# Calculated density and band gap of crystals of space group Immm that contain oxygen

We report calculated density and band gap for 11 crystals of space group Immm that contain oxygen. Calculations used PBEsol in VASP 6.6.1.

```
crystal    density (g/cm³)  band gap (eV)
Ba2SrCaO8            5.032          2.503
Mg2CuO3              4.447          0.000
TiNbV2O8             4.926          0.000
TiNb2VO8             5.236          0.000
NbV3O8               5.075          0.000
ZrSn3O8              6.427          1.696
Li2HfO3              6.863          4.009
ZrGe3O8              5.855          1.579
ZrSi3O8              4.600          3.098
ZrTi2O6              5.376          1.433
W3GeO8               9.726          0.000
```

No clear relation between band gap and density is apparent in this set. Along the series ZrSi3O8 4.600 g/cm³, ZrGe3O8 5.855 g/cm³, ZrSn3O8 6.427 g/cm³, the density increases at each step down the group. The density ranges from 4.447 g/cm³ for Mg2CuO3 to 9.726 g/cm³ for W3GeO8.